Values of outward shift of the neighbours and maximum shift of a host atom in point defects in crystals that contain germanium

What follows is a table of outward shift of the neighbours and maximum shift of a host atom for 13 point defects in crystals that contain germanium, computed with GFN1-xTB in tblite 0.8.0.

| crystal | crystal structure | defect | mean outward shift of neighbours (Å) | max. shift of a host atom (Å) |
|---|---|---|---|---|
| SiGe2Sn | R3m | Ge-on-Si antisite, cell of 28 atoms | 0.03 | 0.04 |
| Si3Ge5 | P3m1 | Ge-on-Si antisite (site 1 of 3), cell of 32 atoms | 0.03 | 0.03 |
| SiGe3C4 | Cm | C vacancy (site 4 of 4), cell of 31 atoms | 0.03 | 0.20 |
| Ge | R-3m | Ge vacancy, +1.6% biaxial strain in the (111) plane, cell of 31 atoms | -0.02 | 0.12 |
| Si3Ge | R3m | Si-on-Ge antisite, cell of 28 atoms | -0.06 | 0.06 |
| Si3Ge7 | R3m | Si vacancy (site 3 of 3), cell of 29 atoms | -0.11 | 0.16 |
| SiGe4C5 | Cm | C vacancy (site 2 of 5), cell of 29 atoms | -0.24 | 0.70 |
| Ge4Sn | Imm2 | Sn vacancy, cell of 29 atoms | -0.24 | 0.28 |
| GeC7 | P-43m | C-on-Ge antisite, cell of 64 atoms | -0.25 | 0.25 |
| Ge5Sn | Cm | Sn vacancy (site 2 of 2), cell of 35 atoms | -0.29 | 0.46 |
| Ge3Sn | R3m | Sn vacancy, cell of 27 atoms | -0.33 | 0.40 |
| SiGe | I-4m2 | Si vacancy (next to 4 Si), −0.8% biaxial strain in the (001) plane, cell of 29 atoms | -0.49 | 0.51 |
| GeSn | R-3m | Ge vacancy, cell of 27 atoms | -0.71 | 0.74 |

The maximum shift of a host atom and the outward shift of the neighbours mostly move in opposite directions here, with a larger maximum shift of a host atom usually meaning a smaller outward shift of the neighbours. Compare the C vacancy in SiGe3C4 with the Si-on-Ge antisite in Si3Ge: the maximum shift of a host atom is 0.20 Å for the C vacancy in SiGe3C4 and 0.06 Å for the Si-on-Ge antisite in Si3Ge, so the C vacancy in SiGe3C4 has the larger maximum shift of a host atom. Even so, its outward shift of the neighbours of 0.03 Å is larger than the -0.06 Å of the Si-on-Ge antisite in Si3Ge.